Band gap, density and mean nearest-neighbour distance across crystals that contain sulfur

Below are 11 crystals that contain sulfur. The band gap, density and mean nearest-neighbour distance in the table come from PBEsol calculations run in VASP.

| crystal | structure | band gap (eV) | density (g/cm³) | mean nearest-neighbour distance (Å) |
|---|---|---|---|---|
| Co3Ni3Sn4S4 | Cm | 0.00 | 7.409 | 2.2892 |
| Sn2SO5 | C2/m | 2.45 | 4.968 | 1.7679 |
| LaYCuS4 | I4mm | 0.00 | 5.052 | 2.4829 |
| ZrS | NiAs type | 0.00 | 5.978 | 2.6145 |
| Li2GeS3 | Cmc2_1 | 2.35 | 2.519 | 2.2610 |
| Li2ZnSnS4 | I-42m | 1.77 | 3.262 | 2.3591 |
| Ge4SeS3 | Pm-3m | 0.00 | 4.912 | 2.7002 |
| Hf2CS | P6_3/mmc | 0.00 | 11.531 | 2.3613 |
| Mg3BeSeS3 | R3m | 2.53 | 2.518 | 2.3298 |
| Cd5Se4S | Immm | 0.00 | 6.901 | 2.7722 |
| In2Se2S | Imm2 | 0.67 | 5.036 | 2.4912 |

Cd5Se4S has the largest mean nearest-neighbour distance in the table at 2.7722 Å, and Sn2SO5 the smallest mean nearest-neighbour distance at 1.7679 Å. There is a tendency for the band gap to be smaller where the mean nearest-neighbour distance is larger. Compare In2Se2S with Co3Ni3Sn4S4: at 2.4912 Å against 2.2892 Å, the mean nearest-neighbour distance of In2Se2S is larger, while its band gap of 0.67 eV is larger than the 0.00 eV of Co3Ni3Sn4S4. Band gaps from PBEsol usually fall short of the measured ones.